## Computed lattice parameter a and density of crystals of space group P3_121

Calculated here with LDA in VASP: lattice parameter a and density of 6 crystals of space group P3_121, one row per crystal. The column for mean atomic mass is fixed by each formula and was not calculated.

<table>
<tr><th>crystal</th><th>a (Å)</th><th>density (g/cm³)</th><th>mean atomic mass (u)</th></tr>
<tr><td>BPO4</td><td>4.437</td><td>3.127</td><td>17.63</td></tr>
<tr><td>AlPO4</td><td>4.892</td><td>2.697</td><td>20.33</td></tr>
<tr><td>GaPO4</td><td>4.831</td><td>3.703</td><td>27.45</td></tr>
<tr><td>GeO2</td><td>4.889</td><td>4.476</td><td>34.88</td></tr>
<tr><td>CdTe</td><td>4.486</td><td>6.759</td><td>120.00</td></tr>
<tr><td>Te</td><td>4.279</td><td>6.746</td><td>127.60</td></tr>
</table>

Crystals with a higher density tend to have a higher mean atomic mass as well, though not in every case. An exception is BPO4 against AlPO4. Its density is higher (3.127 g/cm³ against 2.697 g/cm³), yet its mean atomic mass is lower (17.63 u against 20.33 u). Although the atoms of AlPO4 are heavier than those of BPO4, AlPO4 is the less dense of the two. Its volume per atom of 12.5 Å³ against 9.4 Å³ accounts for this. The series BPO4 3.127 g/cm³, AlPO4 2.697 g/cm³, GaPO4 3.703 g/cm³ changes one element down a group, but the density does not move in one direction throughout.